# Volume per atom and bulk modulus of crystals that contain germanium

This table gathers calculated volume per atom and bulk modulus for 12 crystals that contain germanium. The calculations were done in UPET with PET-OMat-S.

\begin{tabular}{lrrr}
\hline
crystal & structure & volume per atom (Å³) & bulk modulus (GPa) \\
\hline
Co2Ni2SiGe3 & P1 & 13.07 & 153 \\
LaInGe & P-6m2 & 26.71 & 57 \\
Sr2Au2SiGe & Pmm2 & 25.25 & 55 \\
Ru2SiGe & P4/mmm & 13.31 & 226 \\
NiPt2RuGe4 & Pm & 15.74 & 145 \\
Si4Ge3SnPbC3 & Cm & 17.77 & 87 \\
Ge3Sb4 & P6\_3/m & 34.05 & 26 \\
Ge2TeSe & R-3m & 24.88 & 52 \\
Pd4Si3Ge & P2\_1 & 15.45 & 136 \\
ZrGeO4 & Cmmm & 11.46 & 196 \\
Co2GeSeS2 & P2\_1 & 14.66 & 128 \\
V2Co4Si3Ge & Amm2 & 12.80 & 181 \\
\hline
\end{tabular}

Crystals with a larger volume per atom mostly have a lower bulk modulus. LaInGe and Ge2TeSe go against this. Although LaInGe has the larger volume per atom of the two, 26.71 Å³ against 24.88 Å³, its bulk modulus is higher, 57 GPa against 52 GPa. Likewise, Ru2SiGe has a larger volume per atom than V2Co4Si3Ge (13.31 Å³ and 12.80 Å³, respectively), while its bulk modulus is higher (226 GPa against 181 GPa). The bulk modulus spans from 26 GPa for Ge3Sb4 to 226 GPa for Ru2SiGe.